**Computed surface energy and mean nearest-neighbour distance across films with (11-20) faces**

For 15 films with (11-20) faces, the surface energy and mean nearest-neighbour distance were calculated with SevenNet-l3i5, using SevenNet, and the results are collected in the table.

| crystal | crystal structure | film | surface energy (J/m²) | mean nearest-neighbour distance (Å) |
|---|---|---|---|---|
| MnCoN2(11-20) | R3m | 7.4 Å | 1.087 | 1.802 |
| AlInCdO4(11-20) | R3m | 5.0 Å | 0.929 | 1.961 |
| MoN(11-20) | WC type | 7.1 Å | 1.708 | 2.116 |
| CdO(11-20) | wurtzite | 3.6 Å | 0.631 | 2.127 |
| SrCa3O4(11-20) | R-3m | 6.9 Å | 1.248 | 2.264 |
| Cu(11-20) | hcp | 3.8 Å | 1.593 | 2.462 |
| CoRu(11-20) | R-3m | 5.2 Å | 2.968 | 2.469 |
| CaCuP(11-20) | P6_3/mmc | 6.1 Å | 1.043 | 2.479 |
| ZnAl(11-20) | R-3m | 5.7 Å | 0.746 | 2.571 |
| Re(11-20) | hcp | 11.0 Å | 2.789 | 2.663 |
| InAs(11-20) | wurtzite | 6.5 Å | 0.430 | 2.667 |
| YGaPt2(11-20) | P6_3/mmc | 10.8 Å | 1.066 | 2.681 |
| HgZnTe2(11-20) | P3m1 | 9.0 Å | 0.084 | 2.689 |
| AgW2(11-20) | CdI2 type | 11.6 Å | 2.844 | 2.714 |
| Dy(11-20) | hcp | 3.5 Å | 0.820 | 3.443 |

No crystal here exceeds Dy(11-20) in mean nearest-neighbour distance, which reaches 3.443 Å, and none falls below MnCoN2(11-20), which comes to 1.802 Å. Between the mean nearest-neighbour distance and the surface energy, no consistent trend can be seen here. HgZnTe2(11-20) and AgW2(11-20) sit almost level in mean nearest-neighbour distance (2.689 Å and 2.714 Å), while their surface energy values, 0.084 J/m² and 2.844 J/m², are well apart.